**Lutetium-doped crystals that contain oxygen, with calculated distance to the site's neighbours, gap between filled and empty levels and substitution energy**

Here you will find 7 lutetium-doped crystals that contain oxygen, each with its distance to the site's neighbours, gap between filled and empty levels and substitution energy. None of these values are measured. They come from PBEsol calculations run in the unnamed plane-wave code.

```
crystal	crystal structure	defect	mean distance to neighbours (Å)	gap between filled and empty levels (eV)	substitution energy (eV)
ZrSO	P4/nmm	Lu-doped, cell of 24 atoms	2.24	0.000	0.64
PbTiO3	P4mm	Lu-doped, cell of 40 atoms	2.13	0.000	1.50
Sr3V2O8	R-3m	Lu-doped, cell of 26 atoms	2.62	0.000	1.10
SrSc2O4	Cmcm	Lu-doped, cell of 42 atoms	2.21	2.696	0.24
La2O3	Ia-3	Lu-doped, cell of 40 atoms	2.27	3.222	-0.03
ScSbO4	I-4	Lu-doped, cell of 48 atoms	2.05	3.605	0.08
Y2O3	C2/m	Lu-doped, cell of 30 atoms	2.33	3.989	0.17
```

Across the table, a larger gap between filled and empty levels tends to go with a lower substitution energy. Lu-doped Y2O3 and Lu-doped La2O3 go against this tendency. Lu-doped Y2O3 has the larger gap between filled and empty levels of the two (3.989 eV against 3.222 eV), yet its substitution energy (0.17 eV) is higher than that of Lu-doped La2O3 (-0.03 eV).

Only neutral defects are included, and the energies assume atoms are exchanged with the pure elements.